**Single layers that contain iodine, calculated mean nearest-neighbour distance and band gap**

Listed below are the mean nearest-neighbour distance and band gap of 15 single layers that contain iodine. All values were obtained from calculations with r2SCAN+D3(BJ) in GPAW 26.7.0.

| crystal | mean nearest-neighbour distance (Å) | band gap (eV) |
|---|---|---|
| SbAsI3Cl3 | 2.501 | 3.186 |
| Mg3ICl5 | 2.545 | 5.864 |
| MoPI | 2.559 | 0.000 |
| ZnI2 | 2.625 | 3.340 |
| LiAuI4 | 2.704 | 1.051 |
| Tl2Pt4Bi3I3 | 2.756 | 1.442 |
| Ag2IBr | 2.784 | 2.073 |
| HgI2 | 2.838 | 2.301 |
| SnPbI6 | 2.934 | 1.099 |
| CdI2 | 3.003 | 2.927 |
| GeI2 | 3.006 | 2.443 |
| SbI3 | 3.036 | 2.459 |
| BiTeI | 3.117 | 1.865 |
| CaI2 | 3.141 | 4.361 |
| PbI2 | 3.246 | 2.952 |

Of the crystals listed, Mg3ICl5 has the largest band gap, at 5.864 eV, and MoPI the smallest, at 0.000 eV. No consistent connection is found between the band gap and the mean nearest-neighbour distance of the crystals listed.